**Results for crystals that contain nickel: volume per atom and formation energy**

We ran PBE calculations in VASP for 9 crystals that contain nickel, and the table gives their volume per atom and formation energy. The mean atomic mass is fixed by the chemical formula rather than computed.

| crystal | structure | volume per atom (Å³) | formation energy (eV/atom) | mean atomic mass (u) |
|---|---|---|---|---|
| NiAuSb2 | P-3m1 | 20.89 | -0.17 | 124.80 |
| La2CoNiBi | Pbam | 23.83 | -0.44 | 120.89 |
| CoNiSi2Bi2 | R3m | 18.95 | 0.18 | 98.63 |
| TmNiGe2 | Immm | 17.40 | -0.68 | 93.22 |
| La2V3Ni9As7 | P-6 | 14.60 | -0.63 | 70.64 |
| Mn3Co3Ni4 | P4mm | 10.98 | 0.04 | 57.64 |
| PrNi2C2 | Fddd | 12.20 | 0.05 | 56.46 |
| LuFeNiO4 | R3m | 11.81 | -1.89 | 50.50 |
| Co15Ni8B6 | Fm-3m | 9.74 | -0.16 | 48.91 |

The volume per atom ranges from 9.74 Å³ for Co15Ni8B6 up to 23.83 Å³ for La2CoNiBi. The mean atomic mass and the volume per atom tend to rise together: a higher mean atomic mass usually comes with a larger volume per atom. Compare NiAuSb2 with La2CoNiBi. With 124.80 u, NiAuSb2 has a higher mean atomic mass than La2CoNiBi (120.89 u), and still its volume per atom of 20.89 Å³ is smaller than that of La2CoNiBi, which is 23.83 Å³.

With PBE, volumes tend to come out slightly too large, which makes the densities slightly too low.